### Crystals of two elements and their mean nearest-neighbour distance and density

For 8 crystals of two elements, the mean nearest-neighbour distance and density were calculated with SCAN+rVV10 using VASP and are given below. Unlike the other columns, the mean atomic mass is derived directly from the formula rather than calculated.

| crystal | mean nearest-neighbour distance (Å) | mean atomic mass (u) | density (g/cm³) |
|---|---|---|---|
| CdO (wurtzite) | 2.1911 | 64 | 6.56 |
| ZnS (P6_222) | 2.3638 | 49 | 4.61 |
| Cu2Si (P-62m) | 2.4461 | 52 | 7.28 |
| CdS (zinc blende) | 2.5329 | 72 | 4.79 |
| SnS (Cmcm) | 2.5781 | 75 | 5.26 |
| Pt3Rh (P4/mmm) | 2.6995 | 172 | 19.84 |
| Bi2Se3 (R3m) | 2.8995 | 131 | 7.45 |
| Bi2Te3 (R3m) | 3.0913 | 160 | 7.62 |

The largest mean nearest-neighbour distance in the table is found for Bi2Te3 (3.0913 Å), the smallest for CdO (2.1911 Å). A general tendency is observed for the mean atomic mass and the mean nearest-neighbour distance to rise together. One departure is seen for CdO, whose mean atomic mass of 64 u is higher than the 49 u of ZnS, while its mean nearest-neighbour distance of 2.1911 Å is smaller than the 2.3638 Å of ZnS.